**Table of volume per atom and formation energy for crystals of four elements**

We calculate the volume per atom and formation energy of 10 crystals of four elements with PBE, using CP2K 2026.2, and collect the results in the table below. The formula gives the mean atomic mass, so no calculation enters it.

```
crystal,volume per atom (Å³),mean atomic mass (u),formation energy (eV/atom)
Cs2AlAuI6 (P4/mmm),41.344,125,-0.98
AlIn4Sb2As3 (R3m),31.302,95,-0.21
GeSnSb2Se5 (Cm),28.669,92,-0.25
TaCrCN (R3m),10.031,65,-0.62
LuMnCoO4 (R3m),12.360,50,-2.11
Sr2HfTiO6 (I4/m),13.074,50,-3.29
SrZrSO2 (P4/mmm),18.184,49,-2.68
Ti2NbWO8 (Immm),11.176,42,-2.60
MgZnGe2O6 (Cm),11.573,33,-1.74
MgAlHC (P4/mmm),10.012,16,0.26
```

The table shows a tendency for mean atomic mass and volume per atom to rise together. The tendency does not hold for TaCrCN and SrZrSO2. With 65 u against 49 u, TaCrCN has the higher mean atomic mass, yet its volume per atom (10.031 Å³) is smaller than that of SrZrSO2 (18.184 Å³).